The following table gives 10 crystals of three elements together with their degree of spin polarisation near the Fermi level and density of states near the Fermi level, as obtained from LDA calculations run in GPAW. Keep in mind that a different method, PBEsol, was used to relax the crystal structures before these calculations were done. Do not mistake the mean atomic mass for a computed property, because it comes straight from the formula of each crystal.

```
crystal            mean atomic mass (u)  degree of spin polarisation (%)  DOS within 0.2 eV of the Fermi level (states/eV per atom)
Co5CuSn2 (Pmm2)                   74.45                            62.34                                                       1.48
CoNiPd2 (P3m1)                    82.62                            67.51                                                       1.25
Co3Cu2Ru (Pmmm)                   67.49                            42.02                                                       1.15
Fe2PdPt (P3m1)                   103.30                            62.90                                                       1.09
KVSe2 (R3m)                       62.00                            99.98                                                       1.07
SrMnSi (P4/nmm)                   56.88                            11.19                                                       0.79
Fe2Co3Cu3 (P-4m2)                 59.89                            50.78                                                       0.73
CoCu4Ag (Pm)                      70.16                            50.00                                                       0.60
MnZnGe (P4/nmm)                   64.32                             0.87                                                       0.57
Co3IrSi4 (Pm)                     60.17                             8.83                                                       0.47
```

KVSe2 stands out with the highest degree of spin polarisation near the Fermi level in the table (99.98 %), while the lowest degree of spin polarisation near the Fermi level belongs to MnZnGe (0.87 %). The degree of spin polarisation near the Fermi level follows the density of states near the Fermi level fairly well here. In most pairs of crystals, the one with the higher density of states near the Fermi level also has the higher degree of spin polarisation near the Fermi level. Co5CuSn2 and KVSe2 are an example that does not fit. Although the density of states near the Fermi level of Co5CuSn2 is higher (1.48 states/eV per atom, versus 1.07 states/eV per atom for KVSe2), its degree of spin polarisation near the Fermi level is lower (62.34 %, versus 99.98 %).